# Change in volume per atom, maximum atomic spin moment, distance to the site's neighbours and density of states near the Fermi level for point defects in crystals that contain cobalt

For 12 point defects in crystals that contain cobalt, unnamed-code calculations at the PBEsol level give the change in volume per atom, maximum atomic spin moment, distance to the site's neighbours and density of states near the Fermi level shown below.

<table>
<tr><th>crystal</th><th>crystal structure</th><th>defect</th><th>change in volume (%)</th><th>max. spin moment of an atom (μB)</th><th>mean distance to neighbours (Å)</th><th>DOS within 0.4 eV of the Fermi level (states/eV per atom)</th></tr>
<tr><td>Cd2Co3Ni3N2</td><td>Pmmm</td><td>25% O</td><td>1.1</td><td>1.03</td><td>1.944</td><td>0.845</td></tr>
<tr><td>Fe3Co10Ni</td><td>P3m1</td><td>16.7% Cr</td><td>-0.2</td><td>2.15</td><td>2.435</td><td>1.198</td></tr>
<tr><td>FeCo5</td><td>P-6m2</td><td>2.22% Ni</td><td>0.1</td><td>2.14</td><td>2.448</td><td>1.195</td></tr>
<tr><td>Co7Cu3</td><td>Amm2</td><td>14.3% Ni</td><td>0.0</td><td>1.65</td><td>2.478</td><td>0.933</td></tr>
<tr><td>Fe2CoNi2</td><td>I4/mmm</td><td>Ga-doped, cell of 25 atoms</td><td>0.9</td><td>2.44</td><td>2.508</td><td>1.107</td></tr>
<tr><td>Fe6Co3Ni2Pd</td><td>Cmmm</td><td>16.7% Ru</td><td>0.7</td><td>2.60</td><td>2.509</td><td>1.129</td></tr>
<tr><td>Co3W</td><td>P6_3/mmc</td><td>Ni-doped, cell of 24 atoms</td><td>0.1</td><td>0.34</td><td>2.512</td><td>0.825</td></tr>
<tr><td>Co3Mo</td><td>P6_3/mmc</td><td>W-doped, cell of 24 atoms</td><td>0.1</td><td>0.33</td><td>2.518</td><td>0.894</td></tr>
<tr><td>Co3Ir2</td><td>P-6m2</td><td>25% Ni</td><td>-2.8</td><td>1.72</td><td>2.522</td><td>1.213</td></tr>
<tr><td>Fe3Co5Pd2</td><td>P3m1</td><td>16.7% Cu</td><td>0.0</td><td>2.67</td><td>2.573</td><td>1.220</td></tr>
<tr><td>NbCoCu</td><td>Imma</td><td>12.5% Mn</td><td>-1.1</td><td>3.12</td><td>2.791</td><td>1.165</td></tr>
<tr><td>Ti2Al3Co3</td><td>R3m</td><td>16.7% Cd</td><td>2.1</td><td>1.90</td><td>2.888</td><td>1.015</td></tr>
</table>

Density of states near the Fermi level ranges from 0.825 states/eV per atom for Ni-doped Co3W to 1.220 states/eV per atom for Fe3Co5Pd2 with 16.7% Cu. Crystals with a larger maximum atomic spin moment mostly have a higher density of states near the Fermi level as well. Against this tendency, the maximum atomic spin moment of Ga-doped Fe2CoNi2 exceeds that of Co3Ir2 with 25% Ni (2.44 μB against 1.72 μB), while its density of states near the Fermi level is lower: 1.107 states/eV per atom against 1.213 states/eV per atom. For the 5 crystals that contain iron, the mean density of states near the Fermi level comes to 1.170 states/eV per atom. The remaining crystals give 0.984 states/eV per atom.